**Calculation record: mean nearest-neighbour distance and density of crystals of space group R3m**

This table contains 12 crystals of space group R3m. For each, the mean nearest-neighbour distance and density were calculated with PET-OMat-S in UPET.

| crystal | mean nearest-neighbour distance (Å) | density (g/cm³) |
|---|---|---|
| AlB4As5 | 2.118 | 4.72 |
| HfTaVC2 | 2.162 | 11.42 |
| Si3Ge3Pb2C2 | 2.212 | 6.06 |
| ZrSiGe2 | 2.482 | 4.40 |
| KCrSe2 | 2.756 | 4.30 |
| LiAlS2 | 2.242 | 2.02 |
| Al2In3As5 | 2.556 | 4.74 |
| Hg2TeSe | 2.757 | 7.45 |
| GaInCdO4 | 2.067 | 6.43 |
| HfZnSb2 | 2.735 | 6.25 |
| InBSbAs | 2.335 | 6.07 |
| ScAlSb2 | 2.739 | 3.95 |

Ordering the crystals by mean nearest-neighbour distance gives no recognisable order in the density. Of all entries, HfTaVC2 has the highest density (11.42 g/cm³) and LiAlS2 the lowest density (2.02 g/cm³). Splitting the table gives 4 crystals that contain aluminium, with a mean density of 3.86 g/cm³. The other crystals average 6.55 g/cm³.